# Computed volume per atom, minimum direct gap and density of crystals of space group P1 that contain oxygen

For 17 crystals of space group P1 that contain oxygen, volume per atom, minimum direct gap and density were computed with PBE, using VASP, and are collected below.

| crystal | volume per atom (Å³) | minimum direct gap (eV) | density (g/cm³) |
|---|---|---|---|
| ZrHfSi2O8 | 23.509 | 4.797 | 2.672 |
| ZrTiSi2O8 | 21.758 | 4.190 | 2.056 |
| Li2Al2SiGe3O12 | 10.789 | 3.731 | 3.892 |
| Li2Ga2SiGe3O12 | 11.308 | 3.191 | 4.341 |
| Li3NbTe4O12 | 14.649 | 3.127 | 4.625 |
| SiGe3N4O2 | 13.688 | 3.108 | 4.052 |
| Al3Ga5O12 | 9.327 | 3.106 | 5.533 |
| YInSiGeO7 | 13.361 | 3.105 | 4.705 |
| ZrHfSi2N4O2 | 14.490 | 2.949 | 4.743 |
| TaNbAl2N4O2 | 16.558 | 2.918 | 4.170 |
| Na7AgB4O10 | 12.015 | 2.708 | 2.965 |
| Li3VTe4O12 | 14.354 | 1.978 | 4.478 |
| Zr2N2O | 13.022 | 1.960 | 5.776 |
| Al3In5O12 | 10.896 | 1.865 | 6.454 |
| Si2GePbN4O2 | 14.381 | 1.648 | 4.896 |
| HfSi2PbN4O2 | 14.826 | 1.484 | 5.935 |
| Zn2CdSnO4 | 14.848 | 1.141 | 5.953 |

On the whole, minimum direct gap and density move in opposite directions. Where the minimum direct gap is larger, the density is mostly lower. Compared with Na7AgB4O10, Li3NbTe4O12 has a larger minimum direct gap, 3.127 eV against 2.708 eV, and nevertheless a higher density, 4.625 g/cm³ against 2.965 g/cm³. Also off the trend are Al3Ga5O12 and Li3VTe4O12. The minimum direct gap of Al3Ga5O12 is larger (3.106 eV against 1.978 eV), while its density is higher than that of Li3VTe4O12 (5.533 g/cm³ against 4.478 g/cm³). The highest density in the table belongs to Al3In5O12 (6.454 g/cm³), the lowest density to ZrTiSi2O8 (2.056 g/cm³).